Calculated gap between filled and empty levels and maximum atomic spin moment for point defects in crystals that contain indium

Here you will find calculated values of the gap between filled and empty levels and maximum atomic spin moment for 12 point defects in crystals that contain indium. The calculations were done with LAK in VASP. Structural relaxation was done beforehand with r2SCAN, and the values here were calculated on those structures.

```
crystal     crystal structure                                      defect  gap between filled and empty levels (eV)  max. spin moment of an atom (μB)
NaInSe2                  R-3m                  Hg-doped, cell of 28 atoms                                      0.00                             0.093
AlGa2InO6                  R3                  Pb-doped, cell of 40 atoms                                      0.27                             0.224
Sc2InN3                  C2/m                                     8.33% C                                      0.00                             0.274
InS                         –                                25% P, sheet                                      0.23                             0.294
Sc3AlIn2N6               P4mm  In vacancy (site 2 of 2), cell of 47 atoms                                      0.00                             0.309
AlGaIn2O6               P-6m2                In vacancy, cell of 29 atoms                                      0.00                             0.358
InP               zinc blende                  Hf-doped, cell of 32 atoms                                      0.00                             0.402
ScInSi2O7                  C2           Sc interstitial, cell of 34 atoms                                      1.02                             0.449
Al2GaInO6                  R3  Al vacancy (site 1 of 2), cell of 39 atoms                                      0.40                             0.469
Al3Ga2InN6                 Cm  Ga vacancy (site 1 of 2), cell of 23 atoms                                      0.34                             0.547
AlInO3                    R-3                   N-doped, cell of 40 atoms                                      1.85                             0.570
Al5InN6                    R3  Al vacancy (site 2 of 3), cell of 23 atoms                                      0.48                             0.599
```

Crystals with a larger maximum atomic spin moment mostly have a larger gap between filled and empty levels as well, though not in every case. The In vacancy in AlGaIn2O6 and Pb-doped AlGa2InO6 go against this tendency. The maximum atomic spin moment of the In vacancy in AlGaIn2O6 (0.358 μB) is larger than that of Pb-doped AlGa2InO6 (0.224 μB), yet its gap between filled and empty levels (0.00 eV) is smaller than the gap between filled and empty levels of Pb-doped AlGa2InO6 (0.27 eV).